# Crystals that contain antimony: volume per atom, formation energy and maximum zone-centre phonon frequency without LO shift

We calculated the volume per atom, formation energy and maximum zone-centre phonon frequency without LO shift of 16 crystals that contain antimony. The method was SevenNet-l3i5, and the runs were done in SevenNet. One column is different. The mean atomic mass comes from the formula, not from the calculations.

\begin{tabular}{lrrrr}
\hline
crystal & volume per atom (Å³) & formation energy (eV/atom) & mean atomic mass (u) & max. phonon at Γ, no LO shift (cm⁻¹) \\
\hline
AlGa3Sb2As2 (P-4m2) & 26.784 & -0.232 & 78.69 & 323.45 \\
MnCrSb2 (Pnnm) & 20.028 & -0.027 & 87.61 & 201.81 \\
VFeSb (half-Heusler) & 16.154 & -0.249 & 76.18 & 247.52 \\
Ga2In3Sb3As2 (Cm) & 30.972 & -0.168 & 99.90 & 206.95 \\
Ga6Sb3As2P (P31m) & 26.002 & -0.209 & 80.37 & 319.36 \\
CuSbF4 (Cmmm) & 15.523 & -1.803 & 43.55 & 370.51 \\
CdSnSb2 (R3m) & 36.347 & -0.022 & 118.66 & 174.39 \\
NbBiSb2O10 (Pm) & 14.740 & -1.346 & 50.39 & 801.06 \\
LaYCu2Sb4 (P4mm) & 24.089 & -0.678 & 105.24 & 144.88 \\
Ge3Sb4 (P31c) & 31.851 & 0.178 & 100.70 & 185.44 \\
In8AuSb (C222) & 27.520 & -0.071 & 123.73 & 118.05 \\
In7SbAs2P4 (Cm) & 28.646 & -0.209 & 85.66 & 320.15 \\
Ta3SbSe10 (Pmm2) & 31.411 & -0.297 & 103.88 & 258.68 \\
Cd3Sb2 (Pn-3m) & 32.792 & 0.030 & 116.15 & 126.15 \\
GaAlSb2 (R3m) & 29.953 & -0.152 & 85.06 & 263.94 \\
Ag3Bi2SbTe6 (P-3m1) & 29.600 & -0.141 & 135.74 & 131.77 \\
\hline
\end{tabular}

The mean atomic mass and the maximum zone-centre phonon frequency without LO shift tend to go opposite ways. A higher mean atomic mass usually comes with a lower maximum zone-centre phonon frequency without LO shift. There can be exceptions. Compare In7SbAs2P4 with VFeSb. The mean atomic mass is 85.66 u for In7SbAs2P4 and 76.18 u for VFeSb. The maximum zone-centre phonon frequency without LO shift is 320.15 cm⁻¹ for In7SbAs2P4 and 247.52 cm⁻¹ for VFeSb. So here the trend breaks, since the maximum zone-centre phonon frequency without LO shift of In7SbAs2P4 is higher. In the table, NbBiSb2O10 has the highest maximum zone-centre phonon frequency without LO shift. That value is 801.06 cm⁻¹. At the other end sits In8AuSb, with 118.05 cm⁻¹.